Effective electron mass and effective hole mass for crystals that contain sulfur, as calculated

Calculations with LDA in GPAW 26.7.0 give the effective electron mass and effective hole mass for the 11 crystals that contain sulfur in the table below. The crystal structures used here had been relaxed beforehand with PBE. Note the difference in origin: the mean atomic mass follows from the formula, while the other values were calculated.

```json
[
  {"crystal": "Zn2TeS", "structure": "P-4m2", "electron mass (mₑ)": 0.091, "hole mass (mₑ)": 0.194, "mean atomic mass (u)": 73},
  {"crystal": "Zn3HgS4", "structure": "P3m1", "electron mass (mₑ)": 0.102, "hole mass (mₑ)": 0.339, "mean atomic mass (u)": 66},
  {"crystal": "MgCd2Se2S", "structure": "I-4m2", "electron mass (mₑ)": 0.109, "hole mass (mₑ)": 0.271, "mean atomic mass (u)": 73},
  {"crystal": "MgCdTeS", "structure": "R3m", "electron mass (mₑ)": 0.112, "hole mass (mₑ)": 0.214, "mean atomic mass (u)": 74},
  {"crystal": "BeCd2Se2S", "structure": "I-4m2", "electron mass (mₑ)": 0.115, "hole mass (mₑ)": 0.245, "mean atomic mass (u)": 71},
  {"crystal": "AlGaCu2S4", "structure": "I-4", "electron mass (mₑ)": 0.153, "hole mass (mₑ)": 0.450, "mean atomic mass (u)": 44},
  {"crystal": "MgS", "structure": "P6_3mc", "electron mass (mₑ)": 0.246, "hole mass (mₑ)": 0.719, "mean atomic mass (u)": 28},
  {"crystal": "ScTaPb2S6", "structure": "Pmma", "electron mass (mₑ)": 0.375, "hole mass (mₑ)": 0.837, "mean atomic mass (u)": 83},
  {"crystal": "Cd3Sn2PbS6", "structure": "Pm", "electron mass (mₑ)": 0.468, "hole mass (mₑ)": 0.549, "mean atomic mass (u)": 81},
  {"crystal": "NaH6SO6F", "structure": "R3", "electron mass (mₑ)": 0.646, "hole mass (mₑ)": 5.133, "mean atomic mass (u)": 12},
  {"crystal": "Hf4Te3SO20", "structure": "Pm", "electron mass (mₑ)": 0.846, "hole mass (mₑ)": 1.829, "mean atomic mass (u)": 52}
]
```

The effective electron mass is largest for Hf4Te3SO20, at 0.846 mₑ, and smallest for Zn2TeS, at 0.091 mₑ. In most of the table, the effective hole mass grows with the effective electron mass, so that a larger effective electron mass tends to come with a larger effective hole mass. MgCdTeS and Zn3HgS4 go against the tendency. Although the effective electron mass of MgCdTeS is larger (0.112 mₑ versus 0.102 mₑ), its effective hole mass is smaller than that of Zn3HgS4 (0.214 mₑ versus 0.339 mₑ).

Some of these crystals exist only on paper, and calculations like these do not show which of them can be made.